# Results for crystals that contain silicon: minimum direct gaps

I ran PBE+D3 calculations in GPAW 26.7.0 for 9 crystals that contain silicon, and the table gives their minimum direct gaps. Before these calculations, I relaxed the crystal structures with PBE. I did not calculate the mean atomic mass. It comes directly from the chemical formula.

```
crystal       structure  mean atomic mass (u)  minimum direct gap (eV)
SiO2                I-4                    20                     5.66
Si3N4              P31c                    20                     4.75
Si3N4            P6_3/m                    20                     4.44
Si3N4             Fd-3m                    20                     3.36
Si2GeSn3O12          P1                    38                     2.49
SiGe5N8              Pm                    36                     2.30
Si2GeSn3S12          P1                    48                     1.56
Rb4Si2GeCS2          Cm                    55                     1.12
Si2GeSn3Se12         P1                    80                     1.05
```

- The mean atomic mass and the minimum direct gap tend to move in opposite directions in this set.
- Si2GeSn3O12 does not follow this: its mean atomic mass is higher than that of SiGe5N8 (38 u against 36 u), yet its minimum direct gap is larger (2.49 eV against 2.30 eV).
- The mean minimum direct gap is 1.70 eV for the 5 crystals that contain germanium and 4.55 eV for all other crystals in the table.